**Table of work function and net spin moment per atom for films that contain iron**

Table 1 lists the work function and net spin moment per atom of 10 films that contain iron. I calculated all values with optB86b-vdW in VASP 6.6.1. The crystal structures were relaxed beforehand with PBE.

| crystal | crystal structure | film | work function (eV) | net moment per atom (μB) |
|---|---|---|---|---|
| FeReMo(001) | – | 13 Å, Re at the surface | 5.473 | 0.75 |
| FeWMo(001) | – | 13 Å, W at the surface | 5.400 | 0.66 |
| FeMo2(001) | – | 13 Å, Mo at the surface | 5.119 | 0.71 |
| Fe3Ni5Ru2(110) | – | 9 Å, Ru at the surface | 5.049 | 1.43 |
| FeB(001) | Pnma | 8.0 Å | 4.907 | 0.85 |
| Fe3Ni5Cu2(110) | – | 9 Å, Cu at the surface | 4.899 | 1.13 |
| FeNi(110) | – | 9 Å, Fe at the surface | 4.785 | 1.72 |
| AlFe(110) | CsCl type | 8.2 Å | 4.698 | 0.70 |
| FeW3(111) | – | 7 Å, Fe at the surface | 4.617 | 0.54 |
| Mn2Fe3Ni5(110) | – | 9 Å, Mn at the surface | 4.562 | 1.90 |

I see no systematic connection between the net spin moment per atom and the work function in these data. I find a mean net spin moment per atom of 1.54 μB for the 4 crystals that contain nickel, and of 0.70 μB for the rest. The calculated net spin moment per atom is smallest for FeW3(111), with 0.54 μB, and largest for Mn2Fe3Ni5(110), with 1.90 μB.